# Calculated lattice parameter a and formation energy of crystals of space group Immm that contain carbon

Listed here are 15 crystals of space group Immm that contain carbon together with their lattice parameter a and formation energy. The calculations used PBE as implemented in VASP. Unlike the other columns, the mean atomic mass needs no calculation beyond the formula.

```
crystal    mean atomic mass (u)  a (Å)  formation energy (eV/atom)
Cr2IrC2                   64.05  2.738                        0.20
Cr2PdC2                   46.89  2.749                        0.29
Ta2GeC                   111.64  3.002                       −0.18
NbV2C3                    38.47  3.030                       −0.44
TaV2C3                    53.14  3.031                       −0.51
NbAl2C3                   30.48  3.093                        0.14
Nb2VC3                    45.46  3.113                       −0.46
NbW2C3                    82.77  3.115                       −0.07
ZrTi2C3                   37.17  3.162                       −0.83
Hf2Nb3CN4                 70.37  3.168                       −1.21
Zr2VCN2                   45.57  3.214                       −1.19
Zr2TiC3                   44.39  3.251                       −0.85
Zr3CN2                    52.28  3.280                       −1.53
Zr3C2N                    51.95  3.307                       −1.25
Y3NiC4                    46.68  3.755                       −0.24
```

Y3NiC4 and Cr2IrC2 mark the two ends of the range in lattice parameter a, with 3.755 Å and 2.738 Å. As a rule, the entries with a higher formation energy are those with a smaller lattice parameter a. Compare Y3NiC4 with Hf2Nb3CN4. Y3NiC4 has the higher formation energy, −0.24 eV/atom against −1.21 eV/atom, and still its lattice parameter a of 3.755 Å is larger than the 3.168 Å of Hf2Nb3CN4. Another case runs against the tendency. The formation energy of NbW2C3 (−0.07 eV/atom) is higher than that of NbV2C3 (−0.44 eV/atom), whereas the lattice parameter a of NbW2C3 (3.115 Å) is larger than the lattice parameter a of NbV2C3 (3.030 Å).